### Crystals that contain iodine: band gap, volume per atom and density

For 10 crystals that contain iodine, we calculated the band gap, volume per atom and density with rev-vdW-DF2, using CP2K, and collect the results here. Mean atomic masses come from the chemical formulas, not from the calculations.

| crystal | structure | band gap (eV) | mean atomic mass (u) | volume per atom (Å³) | density (g/cm³) |
|---|---|---|---|---|---|
| Au2ICl | P4mm | 0.000 | 139.1 | 26.1 | 8.84 |
| HgI | I4/mmm | 1.034 | 163.7 | 36.2 | 7.50 |
| Hg2ICl | I4mm | 1.413 | 140.9 | 32.6 | 7.18 |
| GaBiI | P-3m1 | 0.000 | 135.2 | 32.5 | 6.91 |
| Hf2P3I3 | Pm | 0.273 | 103.8 | 30.3 | 5.69 |
| Sb4PI | P4mm | 0.000 | 107.5 | 31.4 | 5.68 |
| HgAsI2N | Amm2 | 1.108 | 108.7 | 32.9 | 5.48 |
| LiI | rock salt | 4.141 | 66.9 | 27.1 | 4.10 |
| RbI | rock salt | 3.592 | 106.2 | 49.5 | 3.56 |
| RbLiI2 | P4/mmm | 2.975 | 86.6 | 41.0 | 3.50 |

On the whole, entries whose density is higher show a smaller band gap. Compare HgI and Sb4PI: HgI has the higher density, 7.50 g/cm³ against 5.68 g/cm³, yet its band gap of 1.034 eV is larger than the 0.000 eV found for Sb4PI. Hg2ICl is another exception: its density of 7.18 g/cm³ is higher than the 5.69 g/cm³ of Hf2P3I3, yet its band gap of 1.413 eV is larger than the 0.273 eV of Hf2P3I3.